Entries: 21 crystals that contain oxygen. Columns: density, effective electron mass and formation energy, as calculated with LDA in SIESTA.

| crystal | structure | density (g/cm³) | electron mass (mₑ) | formation energy (eV/atom) |
|---|---|---|---|---|
| BaSrScTaO6 | F-43m | 6.94 | 0.5 | -3.728 |
| Sr2ZrTiO6 | P4/mmm | 5.36 | 0.5 | -3.728 |
| Mg2Al3GaO8 | R-3m | 4.05 | 0.4 | -3.272 |
| LiYO2 | P6_3/mmc | 3.65 | 0.5 | -3.219 |
| HfSi2GeO8 | P-1 | 6.61 | 0.5 | -2.963 |
| SrTaNO2 | P4mm | 8.12 | 0.4 | -2.922 |
| Mg3ZnO4 | Cm | 3.85 | 0.3 | -2.812 |
| Ca3Ga2Cl2O5 | I4/mmm | 4.23 | 0.6 | -2.802 |
| Al2PbO4 | Ama2 | 5.66 | 1.0 | -2.759 |
| Hf2Zn2GeO8 | C2/m | 7.72 | 0.4 | -2.700 |
| LiTaNbAgO6 | R3 | 7.25 | 1.1 | -2.660 |
| Mg3CdO4 | Cm | 4.31 | 0.3 | -2.638 |
| Y2Ge2O5 | P-3m1 | 5.28 | 0.4 | -2.527 |
| WO3 | P6/mmm | 6.50 | 0.2 | -2.513 |
| ScAlSb2O6 | Pmm2 | 5.59 | 0.3 | -2.472 |
| MgZnSn4O10 | Amm2 | 5.76 | 0.2 | -2.080 |
| ZnGa4CdO8 | F-43m | 6.48 | 0.2 | -2.079 |
| Zn4SiGeO8 | I-4 | 5.21 | 0.3 | -2.078 |
| Zn2Ga3InO8 | R-3m | 6.46 | 0.2 | -2.071 |
| Mg2Zn4GaIn3O12 | Pm | 5.73 | 0.2 | -2.070 |
| Al2CO | I-42d | 3.09 | 0.4 | -1.411 |

The density spans 3.09 g/cm³ (Al2CO) to 8.12 g/cm³ (SrTaNO2). The formation energy and the density show no clear relation in this table. LiTaNbAgO6 and Mg3CdO4 have nearly the same formation energy (-2.660 eV/atom and -2.638 eV/atom), but their density differs clearly: 7.25 g/cm³ against 4.31 g/cm³.